### Maximum atomic spin moment, change in volume per atom and distance to the site's neighbours of point defects in crystals that contain oxygen

Here we have 9 point defects in crystals that contain oxygen, and the table gives their maximum atomic spin moment, change in volume per atom and distance to the site's neighbours as we calculate them with PBEsol in VASP.

| crystal | crystal structure | defect | max. spin moment of an atom (μB) | change in volume (%) | mean distance to neighbours (Å) |
|---|---|---|---|---|---|
| LiVPO5 | Pnma | Zn-doped, cell of 32 atoms | 1.23 | 0.49 | 2.0964 |
| LaAuO2 | R-3m | 25% Ni | 0.85 | -1.74 | 1.7849 |
| MgZn4O5 | R3m | 20% N | 0.60 | 1.69 | 2.0152 |
| Mg2TiO4 | spinel | 12.5% Cl | 0.50 | 8.65 | 2.4191 |
| VZn2AsO7 | Cm | N-doped, cell of 33 atoms | 0.49 | 0.95 | 1.8184 |
| ZrHfTi2O8 | P2 | Ta-doped, cell of 24 atoms | 0.30 | 1.60 | 1.9536 |
| Nb4Ag2O11 | R3c | N-doped, cell of 34 atoms | 0.27 | 0.67 | 2.0502 |
| Zr3HfO8 | P-4m2 | 16.7% Y | 0.09 | 1.95 | 2.2508 |
| Y3TiO6 | P-62m | 16.7% P | 0.00 | 10.70 | 2.2514 |

The distance to the site's neighbours runs from 1.7849 Å for LaAuO2 with 25% Ni up to 2.4191 Å for Mg2TiO4 with 12.5% Cl. Change in volume per atom and distance to the site's neighbours tend to move together here: a larger change in volume per atom usually comes with a larger distance to the site's neighbours. Compare Ta-doped ZrHfTi2O8 with Zn-doped LiVPO5. With 1.60 % against 0.49 %, Ta-doped ZrHfTi2O8 has the larger change in volume per atom, yet its distance to the site's neighbours of 1.9536 Å comes out smaller than the 2.0964 Å we find for Zn-doped LiVPO5. We get a mean distance to the site's neighbours of 2.2080 Å for the 3 crystals that contain titanium and 2.0027 Å for all the others.